### A table of change in volume per atom, distance to the site's neighbours and maximum gap near the Fermi level for point defects in crystals that contain oxygen

Collected here are 11 point defects in crystals that contain oxygen together with their change in volume per atom, distance to the site's neighbours and maximum gap near the Fermi level, as calculated in VASP 6.6.1 with PBE.

| crystal | crystal structure | defect | change in volume (%) | mean distance to neighbours (Å) | max. gap near the Fermi level (eV) |
|---|---|---|---|---|---|
| SiO2 | P3_221 | 11.1% Al | 4.25 | 1.74 | 5.372 |
| Si2GeO6 | C2 | 16.7% H | 15.97 | 2.01 | 3.588 |
| HfO2 | P4_2/nmc | Nb-doped, −2% biaxial strain in the (001) plane, cell of 24 atoms | -0.23 | 1.99 | 3.381 |
| PbTiO3 | I4/m | Sb-doped, cell of 40 atoms | -0.52 | 2.31 | 2.238 |
| BaSrTi2O6 | R3m | 8.33% Cl | 5.22 | 2.46 | 1.832 |
| Li2ZrTeO6 | R3 | 12.5% Pb | 6.37 | 2.37 | 1.393 |
| MgZnO2 | P3m1 | 8.33% N, +2.4% biaxial strain in the (0001) plane | -0.22 | 2.02 | 1.183 |
| Ga3InO6 | Cm | 11.1% Pb | 4.68 | 2.19 | 1.116 |
| Cd2SnO4 | Imma | Bi-doped, cell of 28 atoms | 2.70 | 2.28 | 0.896 |
| ZnO | wurtzite | Cl-doped, cell of 36 atoms | 3.88 | 2.43 | 0.703 |
| SrCu2O2 | I4_1/amd | 25% F | 9.05 | 2.52 | 0.681 |

Crystals with a larger maximum gap near the Fermi level tend to have a smaller distance to the site's neighbours. Not every pair fits, however. Compared with Bi-doped Cd2SnO4, BaSrTi2O6 with 8.33% Cl has the larger maximum gap near the Fermi level, 1.832 eV against 0.896 eV, and still its distance to the site's neighbours of 2.46 Å is larger than the 2.28 Å of Bi-doped Cd2SnO4. The comparison of Sb-doped PbTiO3 and MgZnO2 with 8.33% N gives one more exception, because Sb-doped PbTiO3 has the larger maximum gap near the Fermi level (2.238 eV against 1.183 eV) and still a distance to the site's neighbours that is larger, namely 2.31 Å for Sb-doped PbTiO3 compared with 2.02 Å for MgZnO2 with 8.33% N. The maximum gap near the Fermi level ranges from 0.681 eV for SrCu2O2 with 25% F up to 5.372 eV for SiO2 with 11.1% Al.